Table: net spin moment per atom and density of states near the Fermi level for crystals that contain fluorine

The table below lists the net spin moment per atom and density of states near the Fermi level of 8 crystals that contain fluorine, all calculated with PBEsol in VASP.

```
crystal              structure  net moment per atom (μB)  DOS within 0.2 eV of the Fermi level (states/eV per atom)
Sr2Fe2Se2OF2            I4/mmm                       0.9                                                       0.50
Ba2Fe2S2OF2             I4/mmm                       0.8                                                       0.45
KCrF3         cubic perovskite                       0.8                                                       0.18
ZrFeF6                   Fm-3m                       0.5                                                       0.80
K2LiMnF6                 Fm-3m                       0.4                                                       0.44
Cs2InCoF6                Fm-3m                       0.2                                                       0.87
Ni2NF                      R3m                       0.1                                                       0.82
CuF2                    rutile                       0.0                                                       0.87
```

There is a rough trend that the density of states near the Fermi level is lower where the net spin moment per atom is larger. Sr2Fe2Se2OF2 and K2LiMnF6 do not follow this. The net spin moment per atom of Sr2Fe2Se2OF2 is larger (0.9 μB versus 0.4 μB), but its density of states near the Fermi level of 0.50 states/eV per atom is higher than the 0.44 states/eV per atom of K2LiMnF6. Crystals that contain iron (3 of them) have a mean net spin moment per atom of 0.7 μB, compared with 0.3 μB for the others.

Calculations like these don't tell us whether all of these crystals can actually be made, and some of them exist only on paper.